### Table of ionisation energy and minimum direct gap, films that contain hafnium

Calculated values (PBE, Quantum ESPRESSO 7.5) of the ionisation energy and minimum direct gap are tabulated for 6 films that contain hafnium.

```
crystal         crystal structure                    film  ionisation energy (eV)  minimum direct gap (eV)
Sr2HfO4(010)                 Pbam                  10.3 Å                   4.380                     2.90
Hf2S3O(001)                  P2_1                  19.7 Å                   5.155                     1.70
Hf2Sn3O10(110)                  –  7 Å, Hf at the surface                   6.030                     1.69
Hf2SO3(100)                     –  10 Å, S at the surface                   6.612                     2.07
Ba2HfO4(001)               I4/mmm                  20.4 Å                   3.707                     2.93
ZrHfO4(100)                 I-4m2                   8.1 Å                   6.709                     4.33
```

In this set, the ionisation energy and the minimum direct gap appear unrelated. The highest ionisation energy in the table is found for ZrHfO4(100) (6.709 eV), the lowest for Ba2HfO4(001) (3.707 eV). Similar ionisation energy, different minimum direct gap: Hf2SO3(100) has 6.612 eV and 2.07 eV, ZrHfO4(100) has 6.709 eV and 4.33 eV.